**Calculated density of states near the Fermi level and maximum atomic spin moment for crystals of space group P4/mmm**

The table lists density of states near the Fermi level and maximum atomic spin moment for 6 crystals of space group P4/mmm. All values were calculated with rSCAN in VASP. The calculations use structures relaxed beforehand with r2SCAN.

```
crystal    DOS within 0.2 eV of the Fermi level (states/eV per atom)  max. spin moment of an atom (μB)
Mn2Pd5Pt                                                       0.821                             4.145
Mn2Ni5Pt                                                       0.507                             3.710
CdCoO2                                                         0.249                             2.680
Ba2TaRuO6                                                      0.205                             0.806
Sr2ZrRuO6                                                      0.203                             1.563
Ba2NbRuO6                                                      0.198                             0.875
```

For density of states near the Fermi level, the top value is 0.821 states/eV per atom, for Mn2Pd5Pt. The bottom value is 0.198 states/eV per atom, for Ba2NbRuO6. There is a tendency here. Crystals with a higher density of states near the Fermi level usually have a larger maximum atomic spin moment. Compare Ba2TaRuO6 with Sr2ZrRuO6. Ba2TaRuO6 has the higher density of states near the Fermi level (0.205 states/eV per atom against 0.203 states/eV per atom), but its maximum atomic spin moment is smaller (0.806 μB against 1.563 μB). Crystals that contain ruthenium number 3. On average their density of states near the Fermi level is 0.202 states/eV per atom. For the remaining crystals it is 0.526 states/eV per atom.